## Point defects in crystals that contain sulfur compared by maximum atomic spin moment, gap between filled and empty levels and defect formation energy

With r2SCAN+D3(BJ) in VASP 6.6.1, we calculate the maximum atomic spin moment, gap between filled and empty levels and defect formation energy of 6 point defects in crystals that contain sulfur and list them below.

```
crystal,crystal structure,defect,max. spin moment of an atom (μB),gap between filled and empty levels (eV),defect formation energy (eV)
In2SeS,P-3m1,"In vacancy (next to 1 In and 3 Se), cell of 31 atoms",0.2,0.000,3.2
Al4Se3S,Cm,"Al-on-S antisite, cell of 32 atoms",0.1,0.292,5.0
MoSeS,P-3m1,"Se vacancy, cell of 23 atoms",0.0,0.089,2.9
ZrTiSeS3,P3m1,"Se vacancy, cell of 23 atoms",0.6,0.000,2.4
W2Mo3Se7S3,Cm,"W vacancy (next to 3 S and 3 Se), cell of 29 atoms",0.0,0.036,5.9
WMoS4,P-6m2,"Mo vacancy, cell of 23 atoms",0.3,0.000,7.2
```

We find the highest defect formation energy for the Mo vacancy in WMoS4, at 7.2 eV, and the lowest defect formation energy for the Se vacancy in ZrTiSeS3, at 2.4 eV. In this table, the defect formation energy and the maximum atomic spin moment show no clear relation. The 3 crystals that contain molybdenum have a mean defect formation energy of 5.3 eV, while the others average 3.5 eV. All defects here carry no charge. We compute their energies for atoms exchanged with the pure elements.